### Calculated values of bulk modulus, formation energy and Young's modulus across crystals of three elements

This table collects the calculated bulk modulus, formation energy and Young's modulus of 11 crystals of three elements. SevenNet 0.13.0 serves for all calculations, which use SevenNet-0.

| crystal | structure | bulk modulus (GPa) | formation energy (eV/atom) | Young's modulus (GPa) |
|---|---|---|---|---|
| Co10NiPd5 | Pm | 168 | 0.0756 | 113.0 |
| RbMnH3 | cubic perovskite | 37 | 0.0147 | 67.8 |
| CoNi2W | Pmmm | 266 | -0.0616 | 212.2 |
| K2ZnH4 | I4/mmm | 26 | -0.1685 | 38.0 |
| Ta2WMo | Immm | 243 | -0.1744 | 121.7 |
| Fe3Co3S8 | R-3m | 124 | -0.4318 | 90.7 |
| Ni3RuSi4 | R3 | 178 | -0.5405 | 96.4 |
| SrSn3Te4 | Pm-3m | 38 | -0.6548 | 48.4 |
| LiScTe2 | R3m | 20 | -1.0097 | 17.0 |
| Zr2Hf2O | P4/mmm | 155 | -1.0397 | 151.1 |
| Ca2SO | P4/mmm | 67 | -2.3161 | 110.8 |

Co10NiPd5 has the highest formation energy in the table (0.0756 eV/atom), and Ca2SO has the lowest formation energy (-2.3161 eV/atom). The bulk modulus and the formation energy show no clear relation in this table. For the 3 entries that contain cobalt, the average formation energy comes to -0.1393 eV/atom, while the remaining entries average -0.7361 eV/atom.